We calculated the volume per atom and bulk modulus of 17 crystals that contain lithium. The method was PBE, and the program was the unnamed code. The results are in the table. Unlike the other columns, the mean atomic mass was not computed. It was derived from the formula.

| crystal | volume per atom (Å³) | mean atomic mass (u) | bulk modulus (GPa) |
|---|---|---|---|
| CaLiAs (P-62m) | 21.072 | 41 | 44.6 |
| Li2CdSiTe4 (I-4) | 31.675 | 83 | 25.4 |
| LiSbSe2 (P2_1/m) | 24.780 | 72 | 24.1 |
| Li2MgAg (Pmmm) | 18.071 | 37 | 31.4 |
| CaLi2Ag3 (P-3m1) | 20.181 | 63 | 37.6 |
| Li2CuMo2O8 (P-1) | 11.435 | 31 | 51.3 |
| NaLi2Cu3Cl6 (P31m) | 21.550 | 37 | 31.8 |
| LiTi4CuS8 (F-43m) | 18.283 | 37 | 78.5 |
| Li2GaPt (F-43m) | 13.981 | 70 | 82.6 |
| LiY6Al (P-6m2) | 28.356 | 71 | 39.8 |
| LiZnFe2As2 (P4mm) | 14.351 | 56 | 96.5 |
| LiTi2BiO6 (P4/mmm) | 11.744 | 41 | 177.7 |
| LiInTe2 (R3m) | 33.819 | 94 | 21.1 |
| LiSbS2 (P2_1/m) | 21.938 | 48 | 24.7 |
| Li2PtSb (F-43m) | 16.083 | 83 | 79.3 |
| LiAl2Co (Heusler) | 12.575 | 30 | 109.3 |
| LiInTeSe (P3m1) | 24.944 | 82 | 34.5 |

We saw a tendency in the table. Where the bulk modulus was higher, the volume per atom was mostly smaller. An exception appeared with LiY6Al. Its bulk modulus of 39.8 GPa exceeded the 31.4 GPa of Li2MgAg. Its volume per atom of 28.356 Å³ was nonetheless larger than that of Li2MgAg, which was 18.071 Å³. LiZnFe2As2 was another exception. Its bulk modulus was higher than that of Li2CuMo2O8 (96.5 GPa against 51.3 GPa). Yet its volume per atom was larger than that of Li2CuMo2O8 (14.351 Å³ against 11.435 Å³).

Measured volumes are usually slightly smaller than those from PBE. Densities from PBE are accordingly slightly low.